### How crystals of space group R3m compare in volume per atom and shear modulus

For 7 crystals of space group R3m, we calculated the volume per atom and shear modulus. The calculations used WC and were carried out in SIESTA 5.4.2.

| crystal | volume per atom (Å³) | shear modulus (GPa) |
|---|---|---|
| MgGeN2 | 12.274 | 63.1 |
| KNbO3 | 12.850 | 58.1 |
| ZnAlPSe | 21.741 | 37.3 |
| Zn3Cd2Se2S3 | 23.107 | 20.1 |
| Zn2TeSe | 25.807 | 22.8 |
| Mg2TeSe | 30.251 | 12.8 |
| Hg2TeSe | 32.095 | 13.5 |

At the top of the volume per atom scale sits Hg2TeSe, with 32.095 Å³. At the bottom sits MgGeN2, with 12.274 Å³. The shear modulus and the volume per atom mostly pull in opposite directions. A higher shear modulus usually comes with a smaller volume per atom. Compare Zn2TeSe with Zn3Cd2Se2S3. The shear modulus is 22.8 GPa for Zn2TeSe and 20.1 GPa for Zn3Cd2Se2S3. The volume per atom is 25.807 Å³ for Zn2TeSe and 23.107 Å³ for Zn3Cd2Se2S3. So Zn2TeSe has the higher shear modulus but the larger volume per atom.